# Crystals of two elements compared by Fermi velocity and density of states near the Fermi level

The rows hold 9 crystals of two elements. Their Fermi velocity and density of states near the Fermi level are calculated values, obtained with PBE in FLEUR. PBEsol was used for the relaxation that preceded these calculations. The mean atomic masses need no calculation. The formulas fix them.

```
crystal  structure  mean atomic mass (u)  mean Fermi velocity (×10⁵ m/s)  DOS within 0.2 eV of the Fermi level (states/eV per atom)
PtRh          R-3m                149.00                            4.35                                                      1.680
CuIr          Pmmn                127.88                            2.85                                                      1.033
Co3Pd        P-6m2                 70.80                            3.01                                                      0.973
RuGe2     fluorite                 82.11                            4.60                                                      0.801
CuSn3         C2/m                104.92                           11.44                                                      0.448
NiB      CsCl type                 34.75                            5.79                                                      0.445
InPd          R-3m                110.62                            8.66                                                      0.367
CoSi2     fluorite                 38.37                            7.54                                                      0.339
LiZn         Fd-3m                 36.16                           10.19                                                      0.304
```

Fermi velocity and density of states near the Fermi level run in opposite directions, as a rule. A higher Fermi velocity mostly comes with a lower density of states near the Fermi level. CuSn3 and CoSi2 go against this. CuSn3 has the higher Fermi velocity (11.44 ×10⁵ m/s against 7.54 ×10⁵ m/s) but the higher density of states near the Fermi level (0.448 states/eV per atom against 0.339 states/eV per atom). The Fermi velocity ranges from 2.85 ×10⁵ m/s for CuIr to 11.44 ×10⁵ m/s for CuSn3.